# Crystals of space group Cm that contain germanium, calculated minimum optical phonon frequency and mean nearest-neighbour distance

Below are minimum optical phonon frequency and mean nearest-neighbour distance of 10 crystals of space group Cm that contain germanium. All values were calculated with r2SCAN in the unnamed plane-wave code.

| crystal | min. optical phonon at Γ (cm⁻¹) | mean nearest-neighbour distance (Å) |
|---|---|---|
| Si7Ge | 102.1 | 2.36 |
| La2SiGeO7 | 54.8 | 1.81 |
| ZrHfGe2O8 | 105.5 | 1.86 |
| Y2SiGeO7 | 102.8 | 1.78 |
| GePb3TeSe3 | -29.6 | 2.82 |
| Sc2SiGeO7 | 106.5 | 1.75 |
| Ge2Bi2Te4Se | -57.5 | 2.80 |
| Sc2GeSnO7 | 52.9 | 1.87 |
| SiGe | 66.2 | 2.38 |
| SiGeN2O | 216.2 | 1.70 |

A higher minimum optical phonon frequency generally goes with a smaller mean nearest-neighbour distance here, though not in every case. One exception: the minimum optical phonon frequency of Si7Ge is higher than that of La2SiGeO7, 102.1 cm⁻¹ against 54.8 cm⁻¹, yet its mean nearest-neighbour distance, 2.36 Å, is larger than 1.81 Å. For Si7Ge and Y2SiGeO7, minimum optical phonon frequency nearly matches (102.1 cm⁻¹ vs 102.8 cm⁻¹), but mean nearest-neighbour distance does not (2.36 Å vs 1.78 Å).

Imaginary frequencies are written as negative values here. Any such value means the structure is not stable in this form.